### Computed density of states near the Fermi level and defect formation energy across point defects in crystals that contain silicon

For 16 point defects in crystals that contain silicon we calculated the density of states near the Fermi level and defect formation energy with PBEsol in VASP, and the results are in the table below.

| crystal | crystal structure | defect | DOS within 0.4 eV of the Fermi level (states/eV per atom) | defect formation energy (eV) |
|---|---|---|---|---|
| Si2GeC | P1 | C-on-Si antisite (site 4 of 6), cell of 36 atoms | 0.08 | 3.05 |
| Si5Sn3 | P1 | Si-on-Sn antisite (next to 1 Si and 3 Sn), cell of 32 atoms | 0.15 | 0.15 |
| CoNi2Si6 | Immm | Ni interstitial, cell of 37 atoms | 0.21 | 0.60 |
| SrSi2 | R-3m | Sr vacancy, cell of 35 atoms | 0.22 | 1.40 |
| CoIrSi4 | P4/mmm | Si-on-Co antisite, cell of 24 atoms | 0.26 | 2.48 |
| Ni2Pt2Si3Ge | Pm | Si vacancy (next to 4 Ni, 2 Pt and 2 Si), cell of 31 atoms | 0.27 | 1.80 |
| W2Si3Ge | Pm | Si-on-W antisite (next to 2 Ge and 8 Si), cell of 24 atoms | 0.30 | 4.36 |
| Nb2MoSi6 | C222 | Nb vacancy, cell of 35 atoms | 0.31 | 3.69 |
| CoNiSi2 | Pmn2_1 | Si-on-Co antisite, −1.5% biaxial strain in the (100) plane, cell of 32 atoms | 0.31 | 2.17 |
| SrAg2Si2 | I4/mmm | Ag-on-Si antisite, cell of 25 atoms | 0.33 | 0.85 |
| PdPtSi | I-4m2 | Si-on-Pt antisite, +3% biaxial strain in the (001) plane, cell of 24 atoms | 0.43 | 2.00 |
| TiSiGe | F222 | Ti vacancy (next to 4 Ge and 6 Si), cell of 35 atoms | 0.43 | 3.67 |
| FePtSi4 | R-3m | Si vacancy (3-fold site), cell of 23 atoms | 0.47 | 2.38 |
| Sr5Si2Se | P4/mmm | Si vacancy, cell of 31 atoms | 0.56 | 0.48 |
| ThFe2Si2 | I4/mmm | Fe-on-Th antisite, cell of 25 atoms | 0.84 | 4.73 |
| CrSi | P2_13 | Cr vacancy, cell of 31 atoms | 0.91 | 1.74 |

The Cr vacancy in CrSi comes out with the highest density of states near the Fermi level, at 0.91 states/eV per atom, while the C-on-Si antisite in Si2GeC has the lowest density of states near the Fermi level, at 0.08 states/eV per atom. For these crystals, knowing the density of states near the Fermi level tells you little about the defect formation energy. For the defect energies, atoms are exchanged with the pure elements, and the defects carry no charge.